## Calculated band gap and volume per atom of crystals of space group Cm

For each of 18 crystals of space group Cm the table gives band gap and volume per atom from rev-vdW-DF2 calculations run in VASP.

<table>
<tr><th>crystal</th><th>band gap (eV)</th><th>volume per atom (Å³)</th></tr>
<tr><td>Zn3GeO4</td><td>0.00</td><td>13.095</td></tr>
<tr><td>ZrHf2Te4SeS</td><td>0.00</td><td>28.273</td></tr>
<tr><td>WMoN3F3</td><td>0.00</td><td>15.641</td></tr>
<tr><td>AlIn3B2N6</td><td>0.00</td><td>12.197</td></tr>
<tr><td>Hf3Te2Se3S</td><td>0.00</td><td>26.243</td></tr>
<tr><td>Mn3GeO4</td><td>0.00</td><td>11.529</td></tr>
<tr><td>AlGaBSb3</td><td>0.00</td><td>24.546</td></tr>
<tr><td>Bi3SbSe4S2</td><td>0.18</td><td>27.519</td></tr>
<tr><td>Ti2Sn3Se5S5</td><td>0.18</td><td>23.213</td></tr>
<tr><td>GaIn3Te2SeS</td><td>0.19</td><td>30.986</td></tr>
<tr><td>TiPtSe2S2</td><td>0.20</td><td>20.181</td></tr>
<tr><td>BiSb3Te2Se4</td><td>0.25</td><td>29.362</td></tr>
<tr><td>ZnSn7O8</td><td>0.49</td><td>17.083</td></tr>
<tr><td>W4Te3Se5</td><td>0.86</td><td>22.530</td></tr>
<tr><td>Ge6Sn2SeS7</td><td>0.92</td><td>22.086</td></tr>
<tr><td>W3SeS5</td><td>0.93</td><td>18.450</td></tr>
<tr><td>Al3InB2N6</td><td>1.00</td><td>11.762</td></tr>
<tr><td>Ba2CuAgO3</td><td>1.57</td><td>21.811</td></tr>
</table>

No consistent trend links band gap and volume per atom in these data. Averaged over the 3 crystals that contain nitrogen, the volume per atom is 13.200 Å³, against 22.460 Å³ for the rest. GaIn3Te2SeS has the largest volume per atom in the table (30.986 Å³), and Mn3GeO4 has the smallest volume per atom (11.529 Å³).